This table contains the distance to the site's neighbours, change in volume per atom and maximum gap near the Fermi level of 14 mercury-doped crystals. All values were obtained from calculations with PBE in the unnamed code.

```json
[
  {"crystal": "Al2Os", "crystal structure": "I4/mmm", "defect": "Hg-doped, −1.6% biaxial strain in the (001) plane, cell of 48 atoms", "mean distance to neighbours (Å)": 2.86, "change in volume (%)": 0.91, "max. gap near the Fermi level (eV)": 0.242},
  {"crystal": "Zn4Cd2Te3S3", "crystal structure": "Cm", "defect": "Hg-doped, cell of 36 atoms", "mean distance to neighbours (Å)": 2.70, "change in volume (%)": 0.12, "max. gap near the Fermi level (eV)": 0.422},
  {"crystal": "GaAlAs2", "crystal structure": "R3m", "defect": "Hg-doped, cell of 28 atoms", "mean distance to neighbours (Å)": 2.63, "change in volume (%)": 1.54, "max. gap near the Fermi level (eV)": 0.434},
  {"crystal": "CdS", "crystal structure": "I-4m2", "defect": "Hg-doped, +2% biaxial strain in the (001) plane, cell of 32 atoms", "mean distance to neighbours (Å)": 2.60, "change in volume (%)": 0.16, "max. gap near the Fermi level (eV)": 0.818},
  {"crystal": "LiTaO3", "crystal structure": "R3c", "defect": "Hg-doped, cell of 70 atoms", "mean distance to neighbours (Å)": 2.59, "change in volume (%)": 2.65, "max. gap near the Fermi level (eV)": 2.871},
  {"crystal": "Al2In5AsP6", "crystal structure": "Imm2", "defect": "Hg-doped, cell of 28 atoms", "mean distance to neighbours (Å)": 2.58, "change in volume (%)": 1.47, "max. gap near the Fermi level (eV)": 0.637},
  {"crystal": "ScGaO3", "crystal structure": "Cm", "defect": "Hg-doped, cell of 30 atoms", "mean distance to neighbours (Å)": 2.36, "change in volume (%)": 2.78, "max. gap near the Fermi level (eV)": 2.208},
  {"crystal": "ZnF2", "crystal structure": "rutile", "defect": "Hg-doped, cell of 48 atoms", "mean distance to neighbours (Å)": 2.29, "change in volume (%)": 2.54, "max. gap near the Fermi level (eV)": 2.953},
  {"crystal": "AlGaIn2O6", "crystal structure": "R3", "defect": "Hg-doped, cell of 40 atoms", "mean distance to neighbours (Å)": 2.26, "change in volume (%)": 3.57, "max. gap near the Fermi level (eV)": 0.869},
  {"crystal": "AlGa2N3", "crystal structure": "P6_3mc", "defect": "Hg-doped, cell of 36 atoms", "mean distance to neighbours (Å)": 2.23, "change in volume (%)": 2.30, "max. gap near the Fermi level (eV)": 1.636},
  {"crystal": "Al2GaN3", "crystal structure": "Cm", "defect": "Hg-doped, cell of 36 atoms", "mean distance to neighbours (Å)": 2.22, "change in volume (%)": 2.39, "max. gap near the Fermi level (eV)": 2.228},
  {"crystal": "LaYAl2O6", "crystal structure": "Imm2", "defect": "Hg-doped, cell of 40 atoms", "mean distance to neighbours (Å)": 2.20, "change in volume (%)": 5.28, "max. gap near the Fermi level (eV)": 3.484},
  {"crystal": "Li2ZrTeO6", "crystal structure": "R3", "defect": "Hg-doped, cell of 40 atoms", "mean distance to neighbours (Å)": 2.18, "change in volume (%)": 4.30, "max. gap near the Fermi level (eV)": 2.334},
  {"crystal": "AlGaCu2O4", "crystal structure": "P-3m1", "defect": "Hg-doped, cell of 32 atoms", "mean distance to neighbours (Å)": 2.18, "change in volume (%)": 2.67, "max. gap near the Fermi level (eV)": 0.470}
]
```

Among these crystals, the maximum gap near the Fermi level is largest for Hg-doped LaYAl2O6 (3.484 eV) and smallest for Hg-doped Al2Os (0.242 eV). The change in volume per atom and the maximum gap near the Fermi level tend to increase together: crystals with a larger change in volume per atom mostly show a larger maximum gap near the Fermi level. Compared with Hg-doped ZnF2, Hg-doped AlGaIn2O6 has the larger change in volume per atom (3.57 % against 2.54 %) and nevertheless the smaller maximum gap near the Fermi level (0.869 eV against 2.953 eV), contrary to the tendency.